**Volume per atom and minimum direct gap of crystals that contain strontium**

For 6 crystals that contain strontium, the volume per atom and minimum direct gap given here were calculated with HISS, using the unnamed code. The calculations say nothing about whether all of these crystals can be made. A number of them are known only in theory.

```
crystal           volume per atom (Å³)  minimum direct gap (eV)
BaSrZr2O6 (Imm2)                  14.2                      6.0
BaSrPb2O6 (Imm2)                  14.7                      1.3
BaSr3O4 (Pm-3m)                   18.1                      4.6
SrCuSeF (P4/nmm)                  18.3                      3.0
Sr2SiO4 (I4/mmm)                  11.8                      7.1
BaSrHf2O6 (Imm2)                  14.0                      6.4
```

The volume per atom is largest for SrCuSeF and smallest for Sr2SiO4, with values of 18.3 Å³ and 11.8 Å³. As a rule, though with some exceptions, the crystals with the larger volumes per atom have the smaller minimum direct gaps. For BaSr3O4 (volume per atom 18.1 Å³, minimum direct gap 4.6 eV) and BaSrPb2O6 (volume per atom 14.7 Å³, minimum direct gap 1.3 eV), the tendency fails: the larger volume per atom belongs to BaSr3O4, yet its minimum direct gap is larger.